### Point defects in crystals that contain scandium: maximum atomic spin moment and maximum gap near the Fermi level

Calculations with mBJ in VASP gave the maximum atomic spin moment and maximum gap near the Fermi level of 16 point defects in crystals that contain scandium shown in the table. Structure relaxation was carried out with r2SCAN prior to the calculations reported here.

```
crystal,crystal structure,defect,max. spin moment of an atom (μB),max. gap near the Fermi level (eV)
ScPtSb,half-Heusler,"Sc-on-Sb antisite, cell of 24 atoms",0.27,0.65
ScAl2BiO6,R3,"Sn-doped, cell of 40 atoms",0.44,1.67
Sc2InN3,I4/mmm,"In vacancy, cell of 29 atoms",0.41,0.71
YScInN3,P3m1,"Pb-doped, cell of 24 atoms",0.21,1.01
Y2ScInN4,Cm,25% Ba,0.44,1.04
MgScGaO4,R3m,"Ag-doped, cell of 28 atoms",0.49,2.66
YScF6,Fm-3m,"Ti-doped, cell of 32 atoms",0.92,3.94
Sc2AlIn3N6,Pm,"Sc vacancy (site 1 of 2), cell of 23 atoms",0.51,1.16
LuScTa2O8,P2,"Zr-doped, cell of 24 atoms",0.40,4.64
YSc2N3,C2/m,"Sc vacancy (site 1 of 2), cell of 23 atoms",0.52,0.28
Sc2TaNbO8,P2,"Nb interstitial, cell of 25 atoms",1.58,2.46
ScZnGaO4,R3m,"P-doped, cell of 28 atoms",0.44,1.89
ScAlO3,R3c,25% Pb,0.22,2.63
ScInN2,P2/m,"C-doped, cell of 24 atoms",0.32,1.23
ScN,zinc blende,"Cd-doped, cell of 32 atoms",0.17,3.10
ScAlInN3,P3m1,"Zn-doped, cell of 24 atoms",0.19,2.05
```

No clear dependence of maximum atomic spin moment on maximum gap near the Fermi level is apparent in these data. The 8 crystals that contain nitrogen have a mean maximum gap near the Fermi level of 1.32 eV. For the others, the mean is 2.57 eV. The largest maximum gap near the Fermi level in the table is that of Zr-doped LuScTa2O8 (4.64 eV), the smallest that of the Sc vacancy in YSc2N3 (0.28 eV).